### Values of minimum direct gaps calculated for crystals of space group P-1

Listed below are the minimum direct gaps of 10 crystals of space group P-1, as calculated with PBE+D3(BJ) using Quantum ESPRESSO 7.5. The mean atomic mass depends only on the chemical formula and is therefore not a result of the calculations.

```
crystal    minimum direct gap (eV)  mean atomic mass (u)
HgSbS3                        0.89                  83.7
As2S3                         1.78                  49.2
As2Se3S11                     0.87                  46.2
IO3                           1.89                  43.7
BiPF10                        1.78                  35.8
P2S3                          1.90                  31.6
RbBH8O7                       3.93                  12.7
KBH8O7                        3.99                  10.0
NaBH8O7                       4.04                   9.1
LiBH8O7                       4.10                   8.1
```

The minimum direct gap ranges from 0.87 eV for As2Se3S11 to 4.10 eV for LiBH8O7. Where the mean atomic mass is higher, the minimum direct gap is mostly smaller. One deviation from the trend is found when HgSbS3 is compared with As2Se3S11: with a higher mean atomic mass (83.7 u against 46.2 u), HgSbS3 nevertheless has a minimum direct gap that is larger (0.89 eV against 0.87 eV). Along the series LiBH8O7 4.10 eV, NaBH8O7 4.04 eV, KBH8O7 3.99 eV, RbBH8O7 3.93 eV, in which one element is replaced by the one below it in the same group, the minimum direct gap decreases at each step. The 4 crystals that contain boron have a mean minimum direct gap of 4.01 eV, whereas the mean for the remaining crystals is 1.52 eV.